The substitution energy and maximum gap near the Fermi level of 6 point defects in crystals that contain sulfur were calculated with r2SCAN+SOC. The program was the unnamed code. The results are in the table.

| crystal | crystal structure | defect | substitution energy (eV) | max. gap near the Fermi level (eV) |
|---|---|---|---|---|
| ZnS | P6_3mc | Be-doped, cell of 32 atoms | −0.25 | 2.862 |
| BeAg2SiS4 | I-4 | In-doped, cell of 40 atoms | 1.31 | 2.499 |
| Ag2S3 | Fdd2 | Cu-doped, cell of 30 atoms | −0.21 | 1.364 |
| CdCu2GeS4 | Pmn2_1 | Ga-doped, cell of 32 atoms | −0.79 | 0.919 |
| Cu2HgGeS4 | Pmn2_1 | Ga-doped, cell of 32 atoms | −0.86 | 0.484 |
| Cu2ZnSnS4 | I-4 | Hf-doped, cell of 40 atoms | 0.04 | 0.352 |

There is no clear connection between the maximum gap near the Fermi level and the substitution energy in these data. The maximum gap near the Fermi level ranges from 0.352 eV for Hf-doped Cu2ZnSnS4 to 2.862 eV for Be-doped ZnS.

The energies below are for neutral defects, with atoms exchanged with the pure elements.